This entry collects the volumes per atom of 10 crystals of two elements. The values are results of BLYP+D3(BJ) calculations performed with GPAW. The mean atomic mass is not a result of the calculations. It follows directly from the chemical formula.

```
crystal	structure	mean atomic mass (u)	volume per atom (Å³)
SnAs	rock salt	96.82	23.9
CdSe	wurtzite	95.69	28.5
HfC	rock salt	95.25	12.4
TiTe	rock salt	87.73	21.3
PtS2	CdI2 type	86.40	17.3
CuPd	CsCl type	84.98	13.0
HfO2	fluorite	70.16	10.9
NbC	rock salt	52.46	10.9
NbB2	P6/mmm	38.18	8.9
ZrB2	P6/mmm	37.61	9.9
```

Crystals with a higher mean atomic mass tend, on the whole, to have a larger volume per atom as well. An exception is found in HfC and PtS2. The mean atomic mass of HfC is higher (95.25 u against 86.40 u), but its volume per atom, at 12.4 Å³, is smaller than that of PtS2, at 17.3 Å³. Of the crystals in the table, CdSe has the largest volume per atom, at 28.5 Å³, and NbB2 the smallest, at 8.9 Å³.